## Calculated maximum gap near the Fermi level and maximum atomic spin moment of sulfur-doped crystals that contain chlorine

This table contains 7 sulfur-doped crystals that contain chlorine together with their maximum gap near the Fermi level and maximum atomic spin moment, each calculated with PBEsol as implemented in the unnamed code.

```
crystal       crystal structure                                                              defect  max. gap near the Fermi level (eV)  max. spin moment of an atom (μB)
LiCl                       Immm  S-doped, +1.5% biaxial strain in the (110) plane, cell of 54 atoms                                4.87                              0.51
LuYCl6                        –                                    S-doped, sheet, cell of 32 atoms                                3.38                              0.61
K3I2Cl                    P-3m1                                           S-doped, cell of 24 atoms                                3.35                              0.74
Ac2BrClO2                  P4mm                                           S-doped, cell of 24 atoms                                3.28                              0.60
LiH3C3N3ClO3                R3m                                           S-doped, cell of 56 atoms                                3.14                              0.49
Cs6Cl4O                    R-3c                                           S-doped, cell of 44 atoms                                2.41                              0.22
K2PtCl4                  P4/mmm                                           S-doped, cell of 28 atoms                                1.19                              0.30
```

Crystals with a larger maximum gap near the Fermi level tend to have a larger maximum atomic spin moment, although not without exception. Although the maximum gap near the Fermi level of S-doped LiCl (4.87 eV) is larger than that of S-doped K3I2Cl (3.35 eV), the maximum atomic spin moment of S-doped LiCl (0.51 μB) is smaller than that of S-doped K3I2Cl (0.74 μB).